This file covers 6 crystals that contain tantalum. Their Drude plasma energy and electron–phonon coupling constant are results of calculations with PBEsol in the unnamed code, not measured values.

| crystal | structure | Drude plasma energy (eV) | electron–phonon coupling λ |
|---|---|---|---|
| Ta2P3 | P-6m2 | 3.2 | 0.45 |
| Ta2Al3Pt | R-3m | 3.9 | 0.25 |
| Ta2NbCN2 | P-6m2 | 4.0 | 0.29 |
| Ta2Be | I4/mcm | 4.4 | 0.64 |
| TaAlCo2 | P4/mmm | 5.2 | 0.60 |
| TaMoN | P3m1 | 6.7 | 1.32 |

In general, a higher Drude plasma energy is accompanied by a larger electron–phonon coupling constant, with some exceptions. One case that departs from this is Ta2Al3Pt, whose Drude plasma energy of 3.9 eV exceeds the 3.2 eV of Ta2P3, while its electron–phonon coupling constant of 0.25 is smaller than the 0.45 of Ta2P3. Of the crystals listed, TaMoN has the largest electron–phonon coupling constant (1.32) and Ta2Al3Pt the smallest (0.25).